**Surface energy, mean nearest-neighbour distance, minimum direct gap and ionisation energy of films that contain selenium**

This entry collects the surface energy, mean nearest-neighbour distance, minimum direct gap and ionisation energy of 7 films that contain selenium. All values come from PBE calculations run in the unnamed code.

| crystal | crystal structure | film | surface energy (J/m²) | mean nearest-neighbour distance (Å) | minimum direct gap (eV) | ionisation energy (eV) |
|---|---|---|---|---|---|---|
| PbSeO3(001) | P2_1/m | 6.4 Å | 0.084 | 1.88 | 3.838 | 5.976 |
| Li3PSe2S2(100) | P-42_1m | 12.3 Å | 0.207 | 2.27 | 1.947 | 5.929 |
| Mg6Te2SeS3(10-10) | P31m | 6.4 Å | 0.362 | 2.48 | 2.652 | 5.864 |
| Cd6TeSe2S3(10-10) | P31m | 13.0 Å | 0.235 | 2.57 | 1.269 | 5.678 |
| Cd2Hg2SeS3(11-20) | P3m1 | 10.7 Å | 0.188 | 2.50 | 1.237 | 5.607 |
| ZnCdTeSe(11-20) | R3m | 15.3 Å | 0.252 | 2.56 | 1.135 | 5.415 |
| Pb5Se3S2(110) | C2/m | 16.4 Å | 0.306 | 2.87 | 0.939 | 4.684 |

The largest minimum direct gap in the set belongs to PbSeO3(001) (3.838 eV), and the smallest belongs to Pb5Se3S2(110) (0.939 eV). Crystals with a larger minimum direct gap tend to have a higher ionisation energy as well, though the trend is not strict. Not every pair follows it, however. For Mg6Te2SeS3(10-10) the minimum direct gap is 2.652 eV and for Li3PSe2S2(100) it is 1.947 eV, so Mg6Te2SeS3(10-10) has the larger minimum direct gap, but its ionisation energy of 5.864 eV is lower than the 5.929 eV found for Li3PSe2S2(100).